### The gap between filled and empty levels and distance to the site's neighbours of sulfur-doped crystals

Listed below are 7 sulfur-doped crystals with their gap between filled and empty levels and distance to the site's neighbours, each worked out in the unnamed code with rVV10.

```
crystal,crystal structure,defect,gap between filled and empty levels (eV),mean distance to neighbours (Å)
Bi2Te3,R-3m,"S-doped, cell of 35 atoms",0.299,2.8161
SbAs3Te6,P2_1/m,"S-doped, cell of 40 atoms",0.000,2.7003
As2Te3,C2/m,"S-doped, cell of 30 atoms",0.000,2.6999
WMoTe4,P-6m2,"S-doped, cell of 24 atoms",0.660,2.4539
MoCl3,C2/m,"S-doped, cell of 32 atoms",0.460,2.2737
InSiTe3,P-31m,"S-doped, cell of 30 atoms",0.071,2.1534
C,R-3m,"S-doped, cell of 52 atoms",0.058,1.7357
```

The distance to the site's neighbours ranges from 1.7357 Å for S-doped C up to 2.8161 Å for S-doped Bi2Te3. Knowing the distance to the site's neighbours of a crystal here tells you little about its gap between filled and empty levels.